The formation energy and lattice parameter b in the following table are calculated values. They were obtained with PBE in Quantum ESPRESSO 7.5 for 15 crystals of space group P1 that contain oxygen.

```
crystal       formation energy (eV/atom)  b (Å)
ZrHfTi6O16                         -3.15   7.74
Zr2HfGeO8                          -2.94   5.11
YScSiGeO7                          -2.88   5.55
SiO2                               -2.76   7.14
ScInSiGeO7                         -2.38   5.50
Na4MgZnSi2O8                       -2.29   5.56
Li2CuWMoO8                         -1.89   5.49
SiGeSn2O8                          -1.72   5.31
SiGeC2O8                           -1.47   6.28
Na2BiSbO4                          -1.41   7.52
ZrSi2GeN4O2                        -1.40   5.61
Si3GeN4O2                          -1.35   5.33
KIO3                               -0.89   7.80
SiGe3N4O2                          -0.80   5.48
TiGe3As4O2                         -0.50   6.37
```

In this table, the formation energy and the lattice parameter b show no clear relation. Of all crystals in the table, TiGe3As4O2 has the highest formation energy (-0.50 eV/atom), and ZrHfTi6O16 has the lowest formation energy (-3.15 eV/atom). The formation energy is practically the same for Na2BiSbO4 (-1.41 eV/atom) and for ZrSi2GeN4O2 (-1.40 eV/atom). Even so, the lattice parameter b of Na2BiSbO4 is 7.52 Å and that of ZrSi2GeN4O2 is 5.61 Å.

Calculations of this kind do not tell us whether all of these crystals can be made. Some of them exist only on paper.